## Crystals of space group Pm-3m that contain hydrogen: lattice parameters a

Calculations with PBE+D3(BJ) in VASP gave the lattice parameters a of the 6 crystals of space group Pm-3m that contain hydrogen listed here. The column for mean atomic mass was derived from the chemical formula, not calculated.

| crystal | a (Å) | mean atomic mass (u) |
|---|---|---|
| Na3HSe | 4.4370 | 29.79 |
| Li3HSe | 3.8272 | 20.16 |
| Li3TeH | 4.0693 | 29.89 |
| Na3TeH | 4.6437 | 39.52 |
| Li3HS | 3.6835 | 10.78 |
| HCl4 | 4.3867 | 28.56 |

Na3TeH had the largest lattice parameter a in the table (4.6437 Å), and Li3HS had the smallest lattice parameter a (3.6835 Å). A larger lattice parameter a generally went together with a higher mean atomic mass. Against this tendency, the mean atomic mass of Na3HSe (29.79 u) was lower than that of Li3TeH (29.89 u), even though its lattice parameter a was larger (4.4370 Å against 4.0693 Å). The mean lattice parameter a was 3.8600 Å for the 3 crystals that contain lithium, and 4.4891 Å for the rest.